### Maximum gap near the Fermi level and defect formation energy calculated for copper vacancies

We consider 11 copper vacancies. Their maximum gap near the Fermi level and defect formation energy were calculated at the PBEsol level with GPAW and are listed in the table.

| crystal | crystal structure | defect | max. gap near the Fermi level (eV) | defect formation energy (eV) |
|---|---|---|---|---|
| CuSnF6 | P-1 | Cu vacancy, cell of 31 atoms | 2.889 | 4.415 |
| LaCuO2 | R-3m | Cu vacancy, cell of 31 atoms | 2.531 | 1.538 |
| NbCu3S4 | P-43m | Cu vacancy, cell of 31 atoms | 1.620 | 1.242 |
| SrLuCuS3 | Cmcm | Cu vacancy, cell of 35 atoms | 1.248 | 1.124 |
| LiIn2CuSe4 | I-4 | Cu vacancy, cell of 31 atoms | 0.731 | 0.909 |
| GaCuS2 | I-42d | Cu vacancy, cell of 31 atoms | 0.985 | 0.870 |
| InCuPI | I2_12_12_1 | Cu vacancy, cell of 31 atoms | 0.276 | 0.724 |
| Cu8SO3 | P-42m | Cu vacancy (next to 2 O), cell of 23 atoms | 0.823 | 0.448 |
| GaCuSe2 | I-42d | Cu vacancy, cell of 31 atoms | 0.368 | 0.430 |
| KCu3S2 | C2/m | Cu vacancy (10-fold site), cell of 35 atoms | 0.583 | 0.188 |
| Cu4I3Cl | P-43m | Cu vacancy, cell of 31 atoms | 1.089 | -0.645 |

A larger maximum gap near the Fermi level is mostly accompanied by a higher defect formation energy in this set, though not in every case. Compared with the Cu vacancy in InCuPI, the Cu vacancy in Cu4I3Cl has a larger maximum gap near the Fermi level (1.089 eV versus 0.276 eV) but a defect formation energy that is lower (-0.645 eV versus 0.724 eV), contrary to the general tendency. Among these crystals, the Cu vacancy in CuSnF6 has the largest maximum gap near the Fermi level, 2.889 eV, and the Cu vacancy in InCuPI the smallest, 0.276 eV.

Defect energies are for neutral defects, with atoms exchanged with the pure elements.